Below are r2SCAN values of maximum gap near the Fermi level, defect formation energy and maximum shift of a host atom for 15 oxygen interstitials, all calculated with VASP 6.6.1.

```
crystal,crystal structure,defect,max. gap near the Fermi level (eV),defect formation energy (eV),max. shift of a host atom (Å)
HfO2,I4_1/amd,"O interstitial, cell of 31 atoms",4.8,6.726,0.7
Sc2AlInO6,R3,"O interstitial, cell of 41 atoms",4.5,1.676,0.8
ZrO2,rutile,"O interstitial, cell of 25 atoms",4.2,6.831,0.7
ZnCO3,R-3c,"O interstitial, cell of 41 atoms",4.1,3.152,0.7
MgO,wurtzite,"O interstitial, cell of 49 atoms",4.1,1.381,0.8
SiGe3O8,C2,"O interstitial, cell of 25 atoms",3.6,1.980,0.7
SrMoO4,I4_1/a,"O interstitial, cell of 25 atoms",3.5,1.337,0.6
MgSiP2O8,Amm2,"O interstitial, cell of 25 atoms",3.0,3.057,0.2
KNbO3,R3m,"O interstitial, cell of 36 atoms",2.3,1.664,0.7
GaIn3P4,P-43m,"O interstitial, cell of 33 atoms",1.2,-1.579,0.5
Al3BAs2P2,P3m1,"O interstitial, cell of 33 atoms",0.8,-2.677,0.5
Pb2TeS,R-3m,"O interstitial, cell of 29 atoms",0.7,-0.434,0.6
KSnAs,P6_3mc,"O interstitial, cell of 25 atoms",0.7,-2.688,0.3
K2PtC2,P-3m1,"O interstitial, cell of 31 atoms",0.6,-0.620,0.7
LuNiSb,half-Heusler,"O interstitial, cell of 25 atoms",0.3,-1.477,0.5
```

The maximum gap near the Fermi level is largest for the O interstitial in HfO2, at 4.8 eV, and smallest for the O interstitial in LuNiSb, at 0.3 eV. Crystals with a higher defect formation energy tend to have a larger maximum gap near the Fermi level as well.

The O interstitial in MgSiP2O8 runs against this trend: its defect formation energy is higher than that of the O interstitial in MgO (3.057 eV against 1.381 eV), yet its maximum gap near the Fermi level is smaller (3.0 eV against 4.1 eV). The O interstitial in Sc2AlInO6 and the O interstitial in KNbO3 nearly match in defect formation energy (1.676 eV, 1.664 eV) but not in maximum gap near the Fermi level (4.5 eV, 2.3 eV). Only neutral defects are considered, and the pure elements serve as the reservoir for exchanged atoms.